### Crystals of space group P-6m2: calculated lattice parameter a, minimum optical phonon frequency and basal-plane product of resistivity and mean free path

Using PBEsol calculations run in Quantum ESPRESSO, the lattice parameter a, minimum optical phonon frequency and basal-plane product of resistivity and mean free path were determined for 12 crystals of space group P-6m2. The results are shown below.

\begin{tabular}{lrrr}
\hline
crystal & a (Å) & min. optical phonon at Γ (cm⁻¹) & basal-plane product of resistivity and mean free path (×10⁻¹⁶ Ω m²) \\
\hline
PtIr3 & 2.728 & 65 & 4.6 \\
PtRh3 & 2.702 & 70 & 4.4 \\
PtRu3 & 2.707 & 86 & 5.1 \\
TaW2N3 & 2.875 & 103 & 7.2 \\
CuRu3 & 2.673 & 106 & 5.5 \\
TiTa2CN2 & 2.946 & 109 & 7.5 \\
Ta2WCN2 & 2.926 & 121 & 17.8 \\
Ta2NbCN2 & 2.960 & 123 & 10.5 \\
RhRu3 & 2.690 & 130 & 4.8 \\
HfTiN2 & 3.030 & 192 & 23.8 \\
TiMoN2 & 2.840 & 246 & 19.7 \\
V2CN & 3.392 & 307 & 14.6 \\
\hline
\end{tabular}

Sorting the crystals by minimum optical phonon frequency reveals a general tendency for the basal-plane product of resistivity and mean free path to be larger where the minimum optical phonon frequency is higher. Comparing RhRu3 with TaW2N3 shows a departure from the tendency: RhRu3 has the higher minimum optical phonon frequency (130 cm⁻¹ versus 103 cm⁻¹) but the smaller basal-plane product of resistivity and mean free path (4.8 ×10⁻¹⁶ Ω m² versus 7.2 ×10⁻¹⁶ Ω m²). V2CN and HfTiN2 also go against the tendency. Although the minimum optical phonon frequency of V2CN is higher (307 cm⁻¹ compared with 192 cm⁻¹ for HfTiN2), its basal-plane product of resistivity and mean free path of 14.6 ×10⁻¹⁶ Ω m² is smaller than the 23.8 ×10⁻¹⁶ Ω m² found for HfTiN2. Averaged over the 7 crystals that contain nitrogen, the basal-plane product of resistivity and mean free path is 14.4 ×10⁻¹⁶ Ω m², compared with 4.9 ×10⁻¹⁶ Ω m² for the others.